For 15 crystals of four elements, the Young's modulus and maximum zone-centre phonon frequency without LO shift were obtained from PBE calculations in VASP and are collected in the following table.

| crystal | Young's modulus (GPa) | max. phonon at Γ, no LO shift (cm⁻¹) |
|---|---|---|
| CsCaIBr2 (Pmma) | 24.2 | 184.38 |
| MgCd2HgSe4 (Pmm2) | 40.4 | 270.37 |
| Zn5Te2SeS2 (Imm2) | 68.1 | 280.67 |
| Zn5Te2SeS2 (I-4m2) | 67.5 | 284.07 |
| Cs2CrAgCl6 (P-3m1) | 10.9 | 293.47 |
| ZnCdHg2S4 (Cm) | 51.4 | 293.95 |
| Hf2Si2PCl (P4mm) | 187.9 | 321.69 |
| Al3GaSb3As (R3m) | 76.3 | 340.54 |
| ScCuSeO (Pmm2) | 109.9 | 410.32 |
| Al2CuAgS4 (I-4) | 72.6 | 431.20 |
| AlInCu2S4 (P-3m1) | 50.3 | 437.61 |
| InBSbAs (R3m) | 91.9 | 579.56 |
| GaInCu2O4 (P-3m1) | 112.9 | 691.93 |
| SiGe2SnO8 (Cmm2) | 306.4 | 805.47 |
| ZrHfGe2O8 (C222) | 153.1 | 814.19 |

The highest Young's modulus in the table is found for SiGe2SnO8 (306.4 GPa), and the lowest for Cs2CrAgCl6 (10.9 GPa). In most cases, the Young's modulus is higher where the maximum zone-centre phonon frequency without LO shift is higher.

An exception is found for AlInCu2S4 and Hf2Si2PCl. The maximum zone-centre phonon frequency without LO shift of AlInCu2S4 is higher (437.61 cm⁻¹ against 321.69 cm⁻¹), yet its Young's modulus is lower (50.3 GPa against 187.9 GPa). An additional counterexample is provided by Cs2CrAgCl6 relative to MgCd2HgSe4. The higher maximum zone-centre phonon frequency without LO shift is found for Cs2CrAgCl6 (293.47 cm⁻¹, as opposed to 270.37 cm⁻¹), while the Young's modulus of Cs2CrAgCl6, at 10.9 GPa, is lower than that of MgCd2HgSe4 at 40.4 GPa. Averaged over the 4 crystals that contain oxygen, the Young's modulus is 170.6 GPa. For the rest of the table, the average is 67.4 GPa.